## A table of basal-plane phonon-limited resistivities at 300 K for crystals that contain silicon

Using ABINIT with PBEsol, we computed the basal-plane phonon-limited resistivities at 300 K for a set of 8 crystals that contain silicon, listed in the table that follows. Do not count the mean atomic mass among the results. You can work it out from the formula.

```
crystal	structure	basal-plane phonon-limited resistivity at 300 K (μΩ cm)	mean atomic mass (u)
TaNbSi	P3m1	20	101
Ta2Si	I4/mcm	46	130
CaSi2	CdI2 type	18	32
WSi2	I4/mmm	12	80
SrAlSi	P-6m2	38	48
SrSi2	CdI2 type	19	48
W2SiC	P-6m2	24	102
HfWSi	P3m1	56	130
```

A rough rule holds in this set. A higher basal-plane phonon-limited resistivity at 300 K tends to come with a higher mean atomic mass. Treat it as a tendency only. Here is a case that breaks the rule. SrAlSi has a basal-plane phonon-limited resistivity at 300 K of 38 μΩ cm, TaNbSi one of 20 μΩ cm. So the basal-plane phonon-limited resistivity at 300 K is higher for SrAlSi. Its mean atomic mass is 48 u, though, and that is lower than 101 u for TaNbSi. Which crystal has the highest basal-plane phonon-limited resistivity at 300 K? It is HfWSi, at 56 μΩ cm. The lowest belongs to WSi2, at 12 μΩ cm.